This table holds change in volume per atom, distance to the site's neighbours and maximum gap near the Fermi level of 6 point defects in crystals that contain sulfur. Each value is an r2SCAN+rVV10 result from the unnamed code.

\begin{tabular}{lrrrrr}
\hline
crystal & crystal structure & defect & change in volume (\%) & mean distance to neighbours (Å) & max. gap near the Fermi level (eV) \\
\hline
Bi2Te2S & R-3m & Se-doped, cell of 35 atoms & -0.7 & 2.856 & 0.57 \\
Ge8Se7S & Pm & 12.5\% Ga & -1.7 & 2.557 & 0.62 \\
GeSnS3 & P2\_1/c & Bi-doped, cell of 40 atoms & 1.9 & 2.704 & 0.64 \\
InAgS2 & I-42d & Zn-doped, cell of 32 atoms & -2.0 & 2.322 & 0.88 \\
CdCuAgSiS4 & I-4 & Au-doped, cell of 32 atoms & -0.7 & 2.495 & 1.15 \\
SnS2 & P6\_3mc & Pd-doped, cell of 24 atoms & -2.2 & 2.419 & 1.18 \\
\hline
\end{tabular}

The change in volume per atom ranges from -2.2 % for Pd-doped SnS2 to 1.9 % for Bi-doped GeSnS3. Crystals with a larger change in volume per atom mostly have a larger distance to the site's neighbours as well. The tendency does not always hold. For Bi-doped GeSnS3, the change in volume per atom is larger than for Se-doped Bi2Te2S (1.9 % against -0.7 %), and still its distance to the site's neighbours is smaller (2.704 Å against 2.856 Å).